Tabulated bulk modulus, volume per atom, density and Debye temperature for crystals that contain zinc

The following table gives the calculated bulk modulus, volume per atom, density and Debye temperature of 6 crystals that contain zinc. The calculations were carried out with HSEsol in the unnamed plane-wave code.

```
crystal	bulk modulus (GPa)	volume per atom (Å³)	density (g/cm³)	elastic Debye temperature (K)
HfZn3Al3 (R-3m)	88.98	17.81	6.07	387.96
MgZnGe2As4 (I-4)	68.29	23.14	4.80	317.60
ZnGaCuS3 (Cm)	84.75	18.68	4.37	366.03
HfZn3AlGa2 (C2/m)	89.82	17.62	7.28	354.37
Y3ZnN (Pm-3m)	90.01	21.18	5.43	425.33
ZnGa2CdCu2S6 (P1)	80.57	19.44	4.53	334.75
```

The bulk modulus and the Debye temperature are broadly related in the same sense, a higher bulk modulus usually going with a higher Debye temperature. An exception is provided by HfZn3AlGa2 and HfZn3Al3. The bulk modulus is higher for HfZn3AlGa2, at 89.82 GPa compared with 88.98 GPa, yet the Debye temperature of HfZn3AlGa2 is lower, at 354.37 K compared with 387.96 K.

Among the crystals listed, Y3ZnN has the highest Debye temperature, at 425.33 K, whereas the lowest Debye temperature, 317.60 K, belongs to MgZnGe2As4. The comparison of HfZn3AlGa2 with Y3ZnN is instructive. With a bulk modulus of 89.82 GPa and 90.01 GPa, respectively, the two are almost alike in this respect, but their Debye temperatures of 354.37 K and 425.33 K are clearly distinct.